# The minimum direct gap and electron affinity of single layers that contain iodine

This table contains 7 single layers that contain iodine together with their minimum direct gap and electron affinity. None of the values were taken from elsewhere, since I calculated all of them with PBE0@PBE in GPAW. All structures were taken from an earlier relaxation with PBEsol.

```
crystal  minimum direct gap (eV)  electron affinity (eV)
NbSeSI2                    3.001                     2.9
NaInI4                     3.258                     4.2
NaAlI4                     3.571                     3.5
InI3                       3.625                     3.9
CdI2                       4.392                     3.1
LiIO4                      5.901                     4.7
CaHI                       6.067                     1.7
```

At the top of the range for electron affinity is LiIO4 with 4.7 eV, and at the bottom is CaHI with 1.7 eV. I could not find any clear relation between the electron affinity and the minimum direct gap in this table.